Calculated values of density of states near the Fermi level and Fermi velocity for crystals of two elements

The table lists the density of states near the Fermi level and Fermi velocity of 12 crystals of two elements, which we calculate with vdW-DF-cx in SIESTA. These calculations start from structures that we relax beforehand with PBE. The column of mean atomic masses needs no calculation, since the formula fixes it.

```
crystal             DOS within 0.2 eV of the Fermi level (states/eV per atom)  mean atomic mass (u)  mean Fermi velocity (×10⁵ m/s)
WMo (Cmmm)                                                                0.5                139.90                           7.624
MnPd3 (Cu3Au type)                                                        1.0                 93.55                           3.267
CoCu (WC type)                                                            1.1                 61.24                           2.973
Fe3Pt (Cu3Au type)                                                        1.1                 90.65                           2.937
Ga2Co (P4/mmm)                                                            0.5                 66.13                           4.909
CoN (zinc blende)                                                         0.7                 36.47                           4.959
Ta2H (C2/m)                                                               0.5                120.97                           5.405
ScAg2 (I4/mmm)                                                            0.4                 86.90                           5.026
TaC (rock salt)                                                           0.3                 96.48                           9.542
SiC (rock salt)                                                           0.2                 20.05                           5.055
V2H (C2/m)                                                                0.7                 34.30                           3.383
TaW (Cmmm)                                                                0.7                182.39                           6.505
```

The Fermi velocity is highest for TaC, at 9.542 ×10⁵ m/s, and lowest for Fe3Pt, at 2.937 ×10⁵ m/s. Crystals with a higher density of states near the Fermi level mostly have a lower Fermi velocity. WMo and SiC go against this tendency. The density of states near the Fermi level of WMo is higher (0.5 states/eV per atom against 0.2 states/eV per atom), yet its Fermi velocity is higher (7.624 ×10⁵ m/s against 5.055 ×10⁵ m/s). The comparison of TaW with Ga2Co gives a further exception. Although TaW has the higher density of states near the Fermi level, with 0.7 states/eV per atom against 0.5 states/eV per atom, its Fermi velocity (6.505 ×10⁵ m/s) is higher than the value for Ga2Co (4.909 ×10⁵ m/s). The 3 crystals that contain tantalum have a mean Fermi velocity of 7.151 ×10⁵ m/s, the others one of 4.459 ×10⁵ m/s.